### Crystals that contain gallium with their calculated band gaps

Listed are 15 crystals that contain gallium and their band gaps. The calculations used HSE06@PBE and were carried out in GPAW 26.7.0. The structures come from an earlier relaxation with PBEsol. The mean atomic mass is taken from the formula of each crystal. It is not a result of the calculations.

```
crystal       structure  band gap (eV)  mean atomic mass (u)
AlGa7Sb2As5P         Pm           0.75                 72.76
Ga3SbAsP           Pmm2           0.93                 72.80
Ga5Sb4P             I-4           1.02                 86.66
GaB2P3             Imm2           1.17                 30.71
Al3GaInBP6           Cm           1.21                 38.51
AlGa2SbAs2           C2           1.22                 73.01
Al3Ga3As5N         P31m           1.33                 56.56
Al2Ga3As5            Cm           1.71                 63.77
Ga2Se3               Cc           1.95                 75.27
Al3GaIn2P6           Cm           2.12                 47.18
ZnAlGaSe4           I-4           2.89                 68.28
GaBiO3             C2/m           3.07                 65.34
LiHf2GaO6          Pmm2           3.08                 52.96
GaBiO3              R-3           4.12                 65.34
Lu6AlGaO12          R-3           6.06                 66.93
```

The band gap is largest for Lu6AlGaO12, at 6.06 eV, and smallest for AlGa7Sb2As5P, at 0.75 eV. The band gap and the mean atomic mass show no clear relation in this table. The band gap of Al3GaInBP6 is 1.21 eV, close to the 1.22 eV of AlGa2SbAs2. The mean atomic mass, however, is 38.51 u for Al3GaInBP6 and 73.01 u for AlGa2SbAs2.

These results say nothing about whether each crystal can actually be made. Some are known only from calculations.